Crystals of space group P4/mmm that contain palladium compared by formation energy, lattice parameter a, density of states near the Fermi level and degree of spin polarisation near the Fermi level

We take 6 crystals of space group P4/mmm that contain palladium and compare their formation energy, lattice parameter a, density of states near the Fermi level and degree of spin polarisation near the Fermi level, calculated with AM05 using VASP 6.6.1.

| crystal | formation energy (eV/atom) | a (Å) | DOS within 0.2 eV of the Fermi level (states/eV per atom) | degree of spin polarisation (%) |
|---|---|---|---|---|
| Mn2Pd5Pt | −0.204 | 3.846 | 1.0 | 3 |
| ZnNiPd2 | −0.276 | 4.240 | 0.8 | 21 |
| MnFe2PdPt2 | −0.146 | 2.717 | 0.7 | 34 |
| MnFeNi5Pd | −0.065 | 3.574 | 0.8 | 35 |
| FeNi5PdRe | 0.032 | 3.591 | 1.4 | 36 |
| FeCoNi5Pd | 0.002 | 3.554 | 1.3 | 78 |

FeNi5PdRe has the highest formation energy in the table, 0.032 eV/atom, while ZnNiPd2 has the lowest, −0.276 eV/atom. As the degree of spin polarisation near the Fermi level goes up, the formation energy mostly goes up with it. The trend fails for ZnNiPd2 and Mn2Pd5Pt. ZnNiPd2 leads in degree of spin polarisation near the Fermi level, 21 % to 3 %, and yet its formation energy of −0.276 eV/atom is lower than the −0.204 eV/atom of Mn2Pd5Pt.

Whether all of these crystals can be made is not something these calculations show. Some exist only on paper so far.